**Computed formation energies of crystals of three elements**

Below are the formation energies of 14 crystals of three elements. These were computed, not measured. We used PBEsol as run in Quantum ESPRESSO 7.5. No calculation was needed for the mean atomic mass. The formula fixed it.

```
crystal	mean atomic mass (u)	formation energy (eV/atom)
SrCaTe2 (R-3m)	96	-1.69
NaLi3Br4 (Pm-3m)	45	-1.65
Hf3CN2 (P6_322)	96	-1.56
Zr3HfSe8 (Cmmm)	90	-1.03
Na4AsF (R-3m)	31	-0.99
Hf4BC3 (Pm-3m)	95	-0.86
ZrRuSi2 (Pmn2_1)	62	-0.75
Al3NiRu2 (P-3m1)	57	-0.69
Sn4PbSe5 (I4/mmm)	108	-0.47
MnAl2Ni3 (I4/mmm)	47	-0.46
Cd5HgTe6 (P-3m1)	127	-0.22
MnFeNi2 (Cmmm)	57	-0.05
GeSiC2 (R3m)	31	0.06
Co3PdIr (P2/m)	95	0.12
```

No clear pattern connected formation energy with mean atomic mass among these crystals. The formation energy ranged from -1.69 eV/atom for SrCaTe2 to 0.12 eV/atom for Co3PdIr. Among the crystals that contain hafnium, 3 in all, the formation energy averaged -1.15 eV/atom. The remaining crystals averaged -0.62 eV/atom.